## Data set of crystals that contain zinc: Young's modulus and bulk modulus

This table lists the Young's modulus and bulk modulus of 9 crystals that contain zinc. All values were calculated with r2SCAN in the unnamed plane-wave code.

| crystal | structure | Young's modulus (GPa) | bulk modulus (GPa) |
|---|---|---|---|
| Zn2GaPN4 | I-4 | 278.9 | 200.10 |
| ZnS | rock salt | 137.4 | 98.44 |
| ZnO | wurtzite | 115.2 | 150.14 |
| Zn2CdO3 | Cmc2_1 | 87.5 | 134.79 |
| Cu2ZnSnS4 | I-42m | 84.1 | 77.44 |
| ZnCdO2 | Cm | 74.6 | 126.60 |
| ZnCuAgSnS4 | I-4 | 64.3 | 69.85 |
| ZnCd5O6 | P31m | 54.3 | 112.37 |
| ZnAg2SnS4 | I-42m | 49.1 | 61.91 |

As a rule, the bulk modulus is higher where the Young's modulus is higher. This is a tendency, not a strict law. Compare ZnS with Zn2CdO3. Although ZnS has the higher Young's modulus (137.4 GPa, against 87.5 GPa), its bulk modulus of 98.44 GPa is lower than the 134.79 GPa of Zn2CdO3.